# Values of effective electron mass and minimum direct gap in a set of crystals of space group R3m that contain sulfur

For 10 crystals of space group R3m that contain sulfur, the effective electron mass and minimum direct gap were calculated with PBEsol using VASP, and the results are collected below.

| crystal | electron mass (mₑ) | minimum direct gap (eV) |
|---|---|---|
| ZnPbSeS | 0.45 | 1.425 |
| Zn3PbS4 | 0.63 | 1.193 |
| Zn4HgSeS4 | 0.12 | 0.874 |
| Mg4HgSe2S3 | 0.14 | 0.840 |
| KGaTeS | 0.12 | 0.674 |
| Cd7Se2S5 | 0.09 | 0.544 |
| Pb5Te2Se2S | 0.12 | 0.384 |
| Zn4Te2SeS | 0.09 | 0.381 |
| Cd5Hg2S7 | 0.05 | 0.349 |
| CdPb3Se3S | 0.12 | 0.338 |

Across the table, a larger effective electron mass and a larger minimum direct gap generally occur together. Compared with Cd7Se2S5, CdPb3Se3S has a larger effective electron mass (0.12 mₑ versus 0.09 mₑ) and yet a smaller minimum direct gap (0.338 eV versus 0.544 eV). Of all entries, Zn3PbS4 has the largest effective electron mass, at 0.63 mₑ, and Cd5Hg2S7 the smallest effective electron mass, at 0.05 mₑ.